Computed net spin moment per atom, volume per atom and band gap on the k-point mesh for crystals that contain oxygen

Calculations with PBE+U in VASP provided the net spin moment per atom, volume per atom and band gap on the k-point mesh of the 7 crystals that contain oxygen listed here. Gaps under 0.1 eV are given as zero.

```json
[
  {"crystal": "Fe7IrO12", "structure": "C2/m", "net moment per atom (μB)": 1.6, "volume per atom (Å³)": 10.74, "gap on the k-point mesh (eV)": 0.00},
  {"crystal": "Cr3Ga2InO9", "structure": "Cmcm", "net moment per atom (μB)": 0.6, "volume per atom (Å³)": 11.25, "gap on the k-point mesh (eV)": 0.00},
  {"crystal": "LiCoPbO4", "structure": "Imma", "net moment per atom (μB)": 0.0, "volume per atom (Å³)": 12.05, "gap on the k-point mesh (eV)": 1.35},
  {"crystal": "Na2Ni2TeO6", "structure": "C2/m", "net moment per atom (μB)": 0.0, "volume per atom (Å³)": 12.12, "gap on the k-point mesh (eV)": 2.45},
  {"crystal": "ZrV6Pb2O18", "structure": "P1", "net moment per atom (μB)": 0.0, "volume per atom (Å³)": 12.36, "gap on the k-point mesh (eV)": 1.47},
  {"crystal": "Ba3LaMn2O8", "structure": "Amm2", "net moment per atom (μB)": 0.5, "volume per atom (Å³)": 14.92, "gap on the k-point mesh (eV)": 0.00},
  {"crystal": "BaNaVO4", "structure": "P3m1", "net moment per atom (μB)": 0.0, "volume per atom (Å³)": 16.02, "gap on the k-point mesh (eV)": 3.73}
]
```

Crystals with a larger net spin moment per atom mostly have a smaller band gap on the k-point mesh.